The table lists the densities of states near the Fermi level of 7 crystals that contain tin, calculated with r2SCAN in VASP. The calculations used crystal structures that had been relaxed beforehand with PBEsol. The column for mean atomic mass follows from the formula of each crystal and does not depend on the calculations.

```
crystal	structure	mean atomic mass (u)	DOS within 0.2 eV of the Fermi level (states/eV per atom)
ZrSnS4	Cmmm	56	0.0
SnGeSiC	P3m1	58	0.0
ZrCo2SnH6	Amm2	33	0.2
InAg2Sn	P2_1/m	112	0.3
CuPd2Sn	P-6m2	99	0.4
CoCu4AgSn2	R3m	82	0.4
Ta3Sn	P6_3/mmc	165	1.0
```

As a tendency, the density of states near the Fermi level increases with the mean atomic mass, so crystals with a higher mean atomic mass mostly show a higher density of states near the Fermi level. SnGeSiC goes against this tendency: its mean atomic mass is higher than that of ZrCo2SnH6 (58 u against 33 u), yet its density of states near the Fermi level is lower (0.0 states/eV per atom against 0.2 states/eV per atom).

The results say nothing about whether each crystal can be made. Some of them have been described only on paper.